# Crystals that contain tin: calculated band gap and effective electron mass

The band gap and effective electron mass of 7 crystals that contain tin were obtained from rSCAN calculations performed with VASP and are collected in the table. The crystal structures had been relaxed beforehand with rev-vdW-DF2. The column for the mean atomic mass is given by the formula and does not depend on the calculations.

| crystal | structure | band gap (eV) | electron mass (mₑ) | mean atomic mass (u) |
|---|---|---|---|---|
| SnPb7Se6S2 | Pm | 0.4 | 0.147 | 132 |
| Sn3SeS2 | C2/m | 0.3 | 0.219 | 83 |
| MgSnS2 | P4mm | 1.0 | 0.280 | 52 |
| GeSn7O8 | Cm | 1.6 | 0.339 | 64 |
| MgSn5O6 | P4mm | 0.8 | 0.394 | 59 |
| Ge2Sn2TeSeS2 | Pm | 0.6 | 0.538 | 82 |
| MgSn7O8 | R3m | 0.8 | 0.897 | 61 |

A higher mean atomic mass is, in most cases, accompanied by a smaller band gap. GeSn7O8 goes against this: its mean atomic mass is higher than that of MgSn5O6 (64 u against 59 u), yet its band gap is larger (1.6 eV against 0.8 eV).

The band gap ranges from 0.3 eV for Sn3SeS2 to 1.6 eV for GeSn7O8. For the 3 entries that contain selenium, the band gap averages 0.4 eV. The remaining entries average 1.1 eV.